## Distance to the site's neighbours and change in volume per atom of point defects in crystals that contain niobium

The distance to the site's neighbours and change in volume per atom shown for these 8 point defects in crystals that contain niobium come from PBEsol calculations run in VASP.

```
crystal       crystal structure                                            defect  mean distance to neighbours (Å)  change in volume (%)
NaNbSe2                P6_3/mmc  25% Ba, +1.2% biaxial strain in the (0001) plane                           3.2778                  3.42
Nb3VC2N2                   P3m1                                          12.5% Cl                           2.3215                  2.22
Nb3Ga                     Pm-3n                                            25% Cd                           2.9472                  1.87
Ta3Nb2VAs3P3                 C2                                          16.7% Ge                           2.5850                  0.11
TaNbP2                       C2                                          11.1% Ti                           2.4971                 -0.18
NbAl                       Cmmm                                          5.56% Zn                           2.8547                 -0.26
NbCu2               cubic Laves                        Ni-doped, cell of 24 atoms                           2.4222                 -0.38
TiNbAl6                    C2/m                                          16.7% Zn                           2.7916                 -1.02
```

NaNbSe2 with 25% Ba has the largest change in volume per atom in the table (3.42 %). The smallest belongs to TiNbAl6 with 16.7% Zn (-1.02 %). In this table, the change in volume per atom and the distance to the site's neighbours show no clear relation.